### Results for crystals that contain manganese: minimum direct gap and maximum atomic spin moment

Calculated values of minimum direct gap and maximum atomic spin moment are reported here for 8 crystals that contain manganese. All calculations used r2SCAN as implemented in VASP 6.6.1.

| crystal | minimum direct gap (eV) | max. spin moment of an atom (μB) |
|---|---|---|
| MnF2 (rutile) | 3.059 | 4.604 |
| ZrMnO3 (R-3) | 2.973 | 4.513 |
| MnSe (NiAs type) | 1.634 | 4.320 |
| MnSiO3 (R-3) | 3.586 | 4.486 |
| TiMnO3 (R3c) | 1.669 | 4.431 |
| MgMnO2 (P2_1/m) | 2.421 | 4.463 |
| MnRh2O4 (spinel) | 1.175 | 4.377 |
| MnAl2O4 (spinel) | 3.227 | 4.440 |

The data show a tendency for minimum direct gap to increase with maximum atomic spin moment: entries with a larger maximum atomic spin moment mostly have a larger minimum direct gap. MnF2 and MnSiO3 do not follow this tendency. MnF2 has the larger maximum atomic spin moment (4.604 μB against 4.486 μB), but its minimum direct gap is smaller (3.059 eV against 3.586 eV). With almost equal maximum atomic spin moment values, 4.431 μB for TiMnO3 and 4.440 μB for MnAl2O4, the two differ clearly in minimum direct gap: 1.669 eV against 3.227 eV.